Results for crystals of four elements: bulk modulus and Young's modulus

This table collects the bulk modulus and Young's modulus of 14 crystals of four elements. Each value was calculated in MACE 0.3.16 with MACE-MPA-0.

| crystal | bulk modulus (GPa) | Young's modulus (GPa) |
|---|---|---|
| TiTaNb2Re4 (P2/m) | 298 | 306 |
| NbCoRuMo (Pmmm) | 225 | 173 |
| MgZn3Sn2O8 (R-3m) | 152 | 144 |
| Ti5NiSi2B (Amm2) | 150 | 222 |
| ZrHfCoP (P2_1/m) | 141 | 172 |
| HfNbGe2O8 (C222) | 135 | 120 |
| CoNiRuGe6 (C2/m) | 125 | 90 |
| Sc3Ga2InN6 (R3) | 116 | 126 |
| Cu2AuPdSn2 (I4mm) | 89 | 66 |
| AlIn2AsP2 (Cm) | 71 | 79 |
| Al6GaBiAs6 (R3m) | 71 | 78 |
| RbCa4AsO3 (P-6m2) | 32 | 33 |
| NaMn2InTe4 (I-42m) | 31 | 22 |
| AlAgSnTe4 (I-4) | 25 | 33 |

Among these crystals, TiTaNb2Re4 has the highest Young's modulus, at 306 GPa, and NaMn2InTe4 the lowest, at 22 GPa. In general, a higher Young's modulus goes with a higher bulk modulus, although the trend is not strict. AlIn2AsP2 and Cu2AuPdSn2 run against this tendency. AlIn2AsP2 has the higher Young's modulus of the two (79 GPa and 66 GPa), while its bulk modulus is lower (71 GPa and 89 GPa). The 3 crystals that contain niobium have a mean Young's modulus of 200 GPa, while the others average 97 GPa.

Whether each of these crystals can actually be made is not established by such calculations. Some are known only on paper.